Crystals of space group P-1 that contain fluorine: lattice parameter a, Young's modulus and lattice parameter b

Below are the lattice parameter a, Young's modulus and lattice parameter b of 7 crystals of space group P-1 that contain fluorine. All values were calculated with PET-MAD-S 1.6 in UPET 0.3.1.

```
crystal,a (Å),Young's modulus (GPa),b (Å)
AlAuPt2F12,4.8252,39.36,5.267
AlAgPt2F12,4.8584,45.76,5.280
KTlAs2F12,4.8973,26.37,4.907
RbKAs2F12,4.8977,28.46,4.901
AlCuPt2F12,4.9053,61.66,5.337
AgGeF6,4.9553,40.82,5.056
HfNF,5.5620,124.08,5.570
```

The Young's modulus and the lattice parameter b tend to rise together: a higher Young's modulus usually goes with a larger lattice parameter b. RbKAs2F12 goes against this tendency: its Young's modulus is higher than that of KTlAs2F12 (28.46 GPa against 26.37 GPa), yet its lattice parameter b is smaller (4.901 Å against 4.907 Å).